Listed below are 10 point defects in crystals that contain germanium together with their change in volume per atom and distance to the site's neighbours, as calculated with PET-OMat-S using UPET.

| crystal | crystal structure | defect | change in volume (%) | mean distance to neighbours (Å) |
|---|---|---|---|---|
| GeTe | R3m | 3.7% Fe | -0.900 | 2.94 |
| Si5Ge6Sn | P3m1 | Bi-doped, cell of 48 atoms | 0.716 | 2.72 |
| GeSn7 | P-43m | P-doped, cell of 32 atoms | 0.021 | 2.70 |
| Si7Ge3 | Imm2 | 2.86% As | 0.324 | 2.49 |
| Si4Ge | R-3m | 12.5% Ga | 2.086 | 2.46 |
| Si4GeC3 | P-43m | Al-doped, cell of 32 atoms | 0.709 | 2.14 |
| Si3Ge | Cm | 5.56% B | -3.449 | 2.11 |
| SiGe | zinc blende | 12.5% C | -8.045 | 2.07 |
| SiGe5N8 | I-4 | Sb-doped, cell of 28 atoms | 2.614 | 1.98 |
| In2Ge2O7 | C2/m | Ga-doped, cell of 33 atoms | 0.259 | 1.85 |

Knowing the distance to the site's neighbours of a crystal in this table gives no clear indication of its change in volume per atom.